We calculated the change in volume per atom and distance to the site's neighbours of 8 antimony-doped crystals that contain sulfur with PBE, using the unnamed plane-wave code, and collect the results here.

| crystal | crystal structure | defect | change in volume (%) | mean distance to neighbours (Å) |
|---|---|---|---|---|
| Pb6Te2SeS3 | P2/m | Sb-doped, cell of 24 atoms | −0.120 | 2.9382 |
| AlCuSeS | Cm | Sb-doped, −2.25% biaxial strain in the (11-20) plane, cell of 36 atoms | 0.567 | 2.5814 |
| Zn3CdS4 | P3m1 | Sb-doped, cell of 32 atoms | 1.254 | 2.6910 |
| Ge4Te3S | Cm | Sb-doped, cell of 32 atoms | 0.902 | 2.7924 |
| MnS | R-3m | Sb-doped, cell of 28 atoms | 1.829 | 2.7497 |
| Mg3TeS2 | P3m1 | Sb-doped, cell of 24 atoms | 2.355 | 3.0014 |
| Na2AgBi3S6 | C2/m | Sb-doped, cell of 24 atoms | −0.737 | 2.7915 |
| SnS2 | Fd-3m | Sb-doped, cell of 24 atoms | 0.403 | 2.6665 |

Knowing the change in volume per atom of a crystal here tells you little about its distance to the site's neighbours. In this table, Sb-doped Mg3TeS2 has the largest change in volume per atom, at 2.355 %, and Sb-doped Na2AgBi3S6 the smallest, at −0.737 %.